# Crystals of space group C2/m and their calculated density of states near the Fermi level and volume per atom

Calculated density of states near the Fermi level and volume per atom for 9 crystals of space group C2/m are given in the table. The calculations used PBE as implemented in SIESTA 5.4.2. For clarity, the mean atomic mass is derived from the formula and is not a calculated result.

\begin{tabular}{lrrr}
\hline
crystal & mean atomic mass (u) & DOS within 0.2 eV of the Fermi level (states/eV per atom) & volume per atom (Å³) \\
\hline
InAuSn & 143.5 & 0.386 & 25.037 \\
Co2IrRu & 102.8 & 1.481 & 12.694 \\
FePd3 & 93.8 & 0.910 & 14.736 \\
Ca6InAu & 69.0 & 0.962 & 33.589 \\
Zr5CN4 & 52.4 & 0.306 & 12.400 \\
ZrTiCo4Si4 & 48.7 & 0.552 & 13.314 \\
Al5NiCu4 & 44.8 & 0.248 & 13.943 \\
Al4Co3 & 40.7 & 0.943 & 14.241 \\
Al4Ni & 33.3 & 0.376 & 14.645 \\
\hline
\end{tabular}

Zr5CN4 shows the smallest volume per atom (12.400 Å³), and Ca6InAu the largest (33.589 Å³). In this set of crystals, the volume per atom and the density of states near the Fermi level do not appear to be related in any clear way. For FePd3 the volume per atom is 14.736 Å³, and for Al4Ni it is 14.645 Å³, so the two are close. Their densities of states near the Fermi level, however, are 0.910 states/eV per atom and 0.376 states/eV per atom.

Volumes obtained with PBE tend to be slightly larger than measured ones, so the densities come out slightly low.